Using the unnamed code at the PBEsol level, I obtained the density of states near the Fermi level, density and product of resistivity and mean free path of 8 crystals that contain barium, as listed below.

```
crystal   structure  DOS within 0.2 eV of the Fermi level (states/eV per atom)  density (g/cm³)  resistivity × mean free path (×10⁻¹⁶ Ω m²)
BaAu2        P6/mmm                                                      0.338            10.82                                      22.665
BaRu2As2     I4/mmm                                                      0.342             7.85                                      26.247
BaRu2P2      I4/mmm                                                      0.323             6.93                                      22.895
BaGe           Cmcm                                                      0.327             5.52                                      50.326
Ba3GaO        Pm-3m                                                      0.940             5.40                                      15.348
Ba3ZnO        Pm-3m                                                      1.032             5.29                                      16.045
Ba3MgO        Pm-3m                                                      1.016             4.52                                      18.397
BaMgSi3       I-4m2                                                      0.333             3.78                                      18.935
```

In most cases, the crystal with the higher density of states near the Fermi level has the smaller product of resistivity and mean free path. Not every pair follows this. For BaRu2As2 the density of states near the Fermi level is 0.342 states/eV per atom and for BaMgSi3 it is 0.333 states/eV per atom, so BaRu2As2 has the higher density of states near the Fermi level, yet the product of resistivity and mean free path of BaRu2As2, 26.247 ×10⁻¹⁶ Ω m², is larger than that of BaMgSi3, 18.935 ×10⁻¹⁶ Ω m². Nearly the same density of states near the Fermi level does not mean the same product of resistivity and mean free path here: BaGe has 0.327 states/eV per atom and 50.326 ×10⁻¹⁶ Ω m², BaMgSi3 has 0.333 states/eV per atom and 18.935 ×10⁻¹⁶ Ω m².